The following mean nearest-neighbour distance and minimum direct gap of 6 crystals that contain oxygen come from calculations I ran in GPAW with r2SCAN+D3(BJ).

```
crystal         structure  mean nearest-neighbour distance (Å)  minimum direct gap (eV)
CO2                P6_322                                1.376                    6.516
ScHO2              Cmc2_1                                1.532                    5.027
MgSnO2               P4mm                                2.037                    2.479
LaAlO3   cubic perovskite                                2.048                    4.129
HgO                P3_121                                2.059                    1.608
Rb2O         antifluorite                                2.905                    2.567
```

I find the largest value of minimum direct gap for CO2, 6.516 eV, and the smallest for HgO, 1.608 eV. On the whole, the minimum direct gap falls as the mean nearest-neighbour distance rises, though not for every pair. The tendency does not hold for LaAlO3 and MgSnO2. Although LaAlO3 has the larger mean nearest-neighbour distance, 2.048 Å compared with 2.037 Å, its minimum direct gap of 4.129 eV is larger than the 2.479 eV of MgSnO2. With mean nearest-neighbour distance values of 2.048 Å and 2.059 Å, LaAlO3 and HgO are almost equal in this respect, yet their minimum direct gap differs clearly: 4.129 eV against 1.608 eV.